Below are effective hole mass and effective electron mass for 11 sheets that contain gallium. All numbers come from PBE+D3(BJ) calculations run in the unnamed plane-wave code.

```
crystal              form  hole mass (mₑ)  electron mass (mₑ)
Ga3TlGe4Te4  single layer           0.214               0.050
GaTeCl           3 layers           0.311               0.319
GaInSe3      single layer           0.478               0.153
ZnGa2S4          2 layers           0.597               0.185
GaInTe2          2 layers           1.251               0.287
GaInTeSe         3 layers           1.345               0.154
Ga2TeSe          3 layers           1.422               0.139
GaInSe2          4 layers           1.659               0.134
GaSe             2 layers           2.024               0.140
Ga3In3TeSe5      2 layers           3.176               0.148
Ga2SeS           4 layers           4.324               0.189
```

For these entries, effective electron mass and effective hole mass appear unrelated.